Calculations with PET-OMat-S in UPET give the mean nearest-neighbour distance, elastic constant C11 and density of the 11 crystals that contain manganese listed below.

```
crystal             mean nearest-neighbour distance (Å)  C11 (GPa)  density (g/cm³)
La2MnCoO6 (R-3)                                    2.04     240.97             6.69
Mn3Co3AsP2 (P-62m)                                 2.30     267.28             7.41
MnCo2CuGe2 (P-3m1)                                 2.43     262.23             8.48
LiMnBe3Au3 (R3)                                    2.47      61.58            10.52
Mn3Co3Si2 (P-4m2)                                  2.49     194.48             7.29
MnCo2Ni4Ru (P-4m2)                                 2.52     233.04             9.18
Mn3Ni (Cu3Au type)                                 2.52     220.63             8.22
Mn2PI (P-6m2)                                      2.58      52.80             5.76
MnTlNi2 (Heusler)                                  2.65     113.12            10.92
Mn3Cu2PtSb3 (P3m1)                                 2.65     126.96             8.06
Mn2CdPdSb2 (R3m)                                   2.71      79.35             6.98
```

The elastic constant C11 ranges from 52.80 GPa for Mn2PI to 267.28 GPa for Mn3Co3AsP2. The mean nearest-neighbour distance and the elastic constant C11 tend to move in opposite directions: a larger mean nearest-neighbour distance usually comes with a lower elastic constant C11. The tendency does not hold for Mn3Cu2PtSb3 and LiMnBe3Au3. The mean nearest-neighbour distance of Mn3Cu2PtSb3 is larger (2.65 Å against 2.47 Å), but its elastic constant C11 is higher (126.96 GPa against 61.58 GPa). Another exception: Mn2CdPdSb2 has a larger mean nearest-neighbour distance than Mn2PI (2.71 Å against 2.58 Å), yet its elastic constant C11 is higher, 79.35 GPa compared with 52.80 GPa. Averaged over the 5 crystals that contain cobalt, the elastic constant C11 is 239.60 GPa. For the remaining crystals it is 109.07 GPa. With almost equal mean nearest-neighbour distances (2.47 Å and 2.49 Å), LiMnBe3Au3 and Mn3Co3Si2 still differ clearly in elastic constant C11, at 61.58 GPa and 194.48 GPa.